# Gap between filled and empty levels and maximum atomic spin moment of point defects in crystals that contain oxygen: calculated values

In the table, calculated values of the gap between filled and empty levels and maximum atomic spin moment are given for 10 point defects in crystals that contain oxygen. The calculations were performed with the unnamed plane-wave code at the r2SCAN+rVV10 level. Structural relaxation had been performed with PBEsol before the calculations reported here.

| crystal | crystal structure | defect | gap between filled and empty levels (eV) | max. spin moment of an atom (μB) |
|---|---|---|---|---|
| ScAl3O6 | R3 | N-doped, cell of 40 atoms | 1.874 | 0.60 |
| ZrHfO4 | P2_1/m | Hf vacancy, cell of 23 atoms | 0.771 | 0.72 |
| Si2GeSnO8 | C2 | Sb-doped, cell of 48 atoms | 1.114 | 0.21 |
| Ti2CoNiO6 | R3 | Co-on-Ti antisite (site 1 of 2), cell of 40 atoms | 0.000 | 2.62 |
| ZnCdO2 | Pmn2_1 | Zn vacancy, cell of 31 atoms | 0.000 | 0.25 |
| Mg3MnO4 | C2/m | O vacancy (next to 5 Mg and 1 Mn), cell of 31 atoms | 1.519 | 4.16 |
| GaInO3 | C2/m | 25% Zn | 0.000 | 0.22 |
| MgZnCdO3 | Cm | Ni-doped, cell of 36 atoms | 0.000 | 1.59 |
| Zn2PHO5 | P-1 | Cu-doped, cell of 36 atoms | 1.459 | 0.71 |
| YNbGe2O8 | I-4 | Nb-on-Ge antisite (site 2 of 2), cell of 24 atoms | 0.000 | 0.26 |

The maximum atomic spin moment and the gap between filled and empty levels appear to be unrelated within this set.